This table collects the basal-plane Drude plasma energy, basal-plane product of resistivity and mean free path and formation energy of 19 crystals of four elements. Each value was calculated in VASP with r2SCAN.

| crystal | basal-plane Drude plasma energy (eV) | basal-plane product of resistivity and mean free path (×10⁻¹⁶ Ω m²) | formation energy (eV/atom) |
|---|---|---|---|
| Zr2NbCN2 (I4mm) | 7.5 | 7.06 | -1.4524 |
| HfTiNbN3 (I4mm) | 8.6 | 5.59 | -1.7246 |
| VWCS (R3m) | 5.2 | 7.74 | -0.3922 |
| InAu2SnSb (P3m1) | 7.5 | 10.23 | -0.0742 |
| ZrHfTiN3 (P3m1) | 7.0 | 7.72 | -1.9622 |
| Ti2VCN2 (I4mm) | 6.2 | 6.49 | -1.4341 |
| NbMo2CN2 (I4mm) | 6.0 | 6.48 | -0.4419 |
| ZrHfTiN3 (I4mm) | 7.8 | 6.47 | -1.9623 |
| ZrNb2CN2 (I4/mmm) | 8.3 | 5.93 | -1.1810 |
| VWPC (R3m) | 4.5 | 10.65 | -0.3327 |
| Ti2VCN2 (P3m1) | 5.2 | 8.80 | -1.4761 |
| TiTaNbN3 (I4mm) | 9.6 | 4.81 | -1.3901 |
| AlWCO (P3m1) | 3.7 | 12.47 | -0.8038 |
| VIrRuGe (P4mm) | 5.9 | 7.49 | -0.2542 |
| HfTaNbN3 (I4mm) | 9.2 | 5.61 | -1.4182 |
| AlWCN (P3m1) | 3.0 | 22.55 | -0.3608 |
| VWCO (R3m) | 6.1 | 6.53 | -0.7726 |
| NbAlRhRu (P4mm) | 5.1 | 10.34 | -0.6917 |
| ZrMo2CN2 (P3m1) | 5.6 | 7.70 | -0.6200 |

In general, a higher basal-plane Drude plasma energy goes with a smaller basal-plane product of resistivity and mean free path, although the trend is not strict. One counterexample is InAu2SnSb, whose basal-plane Drude plasma energy of 7.5 eV is higher than that of VIrRuGe (5.9 eV). Its basal-plane product of resistivity and mean free path of 10.23 ×10⁻¹⁶ Ω m² is nevertheless larger than the 7.49 ×10⁻¹⁶ Ω m² found for VIrRuGe.

The highest basal-plane Drude plasma energy in the table belongs to TiTaNbN3 (9.6 eV), the lowest to AlWCN (3.0 eV). Of the crystals in the table, 3 contain aluminium. Their mean basal-plane Drude plasma energy is 3.9 eV, against 6.9 eV for the others.